### Formation energies for crystals of space group Pm

This table holds calculated formation energies for 11 crystals of space group Pm. The method was PBE, and the program was VASP 6.6.1. The column of mean atomic mass needs no calculation. The formula fixes it.

| crystal | mean atomic mass (u) | formation energy (eV/atom) |
|---|---|---|
| Si7SnC8 | 25.7 | -0.076 |
| Ga5In3Sb8 | 104.2 | -0.128 |
| BeGeAsP | 46.9 | -0.162 |
| Lu2Cr3Cu9As7 | 76.3 | -0.247 |
| Si4GePbN8 | 36.0 | -0.438 |
| TiNiPdPtSi4 | 65.0 | -0.491 |
| Zn4Te2SeS | 78.5 | -0.557 |
| IrRu3Si4 | 76.0 | -0.607 |
| Mg4Zn4Te5Se3 | 77.1 | -0.741 |
| ScAl2GaN4 | 28.1 | -1.167 |
| YAuH2O4 | 44.0 | -1.378 |

Top of the range in formation energy: Si7SnC8, -0.076 eV/atom. Bottom: YAuH2O4, -1.378 eV/atom. The formation energy gives no useful guide to the mean atomic mass for these crystals.